Computed volume per atom, Fermi velocity and density of states near the Fermi level for elemental crystals

The table lists 12 elemental crystals with their volume per atom, Fermi velocity and density of states near the Fermi level. All values come from LDA calculations run in SIESTA.

| crystal | volume per atom (Å³) | mean Fermi velocity (×10⁵ m/s) | DOS within 0.2 eV of the Fermi level (states/eV per atom) |
|---|---|---|---|
| Fe (fcc) | 9.61 | 3.957 | 1.522 |
| Re (hcp) | 14.34 | 5.761 | 0.834 |
| Ru (fcc) | 13.22 | 7.067 | 1.040 |
| Mo (bcc) | 15.14 | 8.072 | 0.621 |
| Pb (hcp) | 29.38 | 10.623 | 0.536 |
| Mg (fcc) | 21.65 | 11.724 | 0.444 |
| Mg (bcc) | 21.37 | 11.751 | 0.401 |
| Bi (bcc) | 30.08 | 14.048 | 0.629 |
| Te (Pm-3m) | 31.67 | 16.048 | 0.550 |
| Sb (Pm-3m) | 29.00 | 16.099 | 0.485 |
| Al (bcc) | 16.37 | 16.466 | 0.415 |
| Si (fcc) | 13.94 | 18.599 | 0.406 |

Fe has the highest density of states near the Fermi level here, 1.522 states/eV per atom. Mg (bcc) has the lowest, 0.401 states/eV per atom. Now compare the density of states near the Fermi level with the Fermi velocity. Crystals whose density of states near the Fermi level is higher mostly have a lower Fermi velocity. This is a tendency, not a strict rule.

Compare Bi with Pb. The density of states near the Fermi level is 0.629 states/eV per atom for Bi and 0.536 states/eV per atom for Pb. The Fermi velocity is 14.048 ×10⁵ m/s for Bi and 10.623 ×10⁵ m/s for Pb. So here the trend breaks, since the Fermi velocity of Bi is higher. Compare Mg (bcc) and Si. Their density of states near the Fermi level is nearly the same, 0.401 states/eV per atom and 0.406 states/eV per atom. Their Fermi velocity is clearly different, 11.751 ×10⁵ m/s and 18.599 ×10⁵ m/s. Measured volumes are usually a little larger than those from LDA. So densities from LDA are slightly too high.